Listed below are 9 films that contain tungsten with their work function and density of states near the Fermi level. All values were calculated with RPBE, using VASP. The structures had been relaxed beforehand with PBE.

```
crystal,crystal structure,film,work function (eV),DOS within 0.2 eV of the Fermi level (states/eV per atom)
HfTaWSi6(001),–,"13 Å, Hf at the surface",3.26,0.4
TiWN2(11-20),P-3m1,8.6 Å,3.36,0.5
TaNbWC3(010),Imm2,4.4 Å,3.51,0.5
WMoN(110),P2/m,9.9 Å,3.93,0.6
Al5W2(11-20),–,"10 Å, W at the surface",4.46,0.6
W3Si4Ge2(010),C2/m,6.9 Å,4.22,0.7
VW2Si6(001),Fmmm,6.8 Å,4.34,0.7
TaW(010),Cmmm,11.6 Å,4.67,0.8
Ni2WMo2(100),C2/m,15.9 Å,4.08,0.9
```

The tendency is for the work function to be larger in crystals whose density of states near the Fermi level is higher. Ni2WMo2(100) goes against this. Its density of states near the Fermi level is higher than that of Al5W2(11-20) (0.9 states/eV per atom against 0.6 states/eV per atom), yet its work function is smaller (4.08 eV against 4.46 eV). The work function ranges from 3.26 eV for HfTaWSi6(001) to 4.67 eV for TaW(010).